# A table of volume per atom and formation energy for crystals that contain chromium

Here we look at 8 crystals that contain chromium. Their volume per atom and formation energy, given in the table, come from calculations with PBEsol carried out in the unnamed code. The mean atomic mass is fixed by the formula, so it is not among the calculated results.

| crystal | structure | volume per atom (Å³) | mean atomic mass (u) | formation energy (eV/atom) |
|---|---|---|---|---|
| TiV2Cr2N5 | C2/m | 8.6 | 32 | -1.0643 |
| Ti4CrMoN6 | C2/m | 9.2 | 35 | -1.4307 |
| CrMoC2 | P4/mmm | 9.4 | 43 | 0.1050 |
| KEuHfCrO6 | F-43m | 12.0 | 52 | -2.6460 |
| ZrHfCr2C2N2 | P3m1 | 10.6 | 53 | -0.4427 |
| Ta5Cr5N12 | P321 | 9.8 | 61 | -0.8746 |
| Cr6GeSn | P-3m1 | 12.8 | 63 | 0.1656 |
| NbCrMo | Imma | 15.1 | 80 | 0.0645 |

The volume per atom is largest for NbCrMo, at 15.1 Å³, and smallest for TiV2Cr2N5, at 8.6 Å³. As a rule, though not without exceptions, a larger volume per atom goes together with a higher mean atomic mass in this table. A case that runs against it is KEuHfCrO6, whose volume per atom of 12.0 Å³ exceeds the 9.8 Å³ of Ta5Cr5N12, while its mean atomic mass of 52 u is lower than the value for Ta5Cr5N12, 61 u. Among the crystals, 4 contain nitrogen. Their mean volume per atom is 9.6 Å³, against 12.3 Å³ for the others.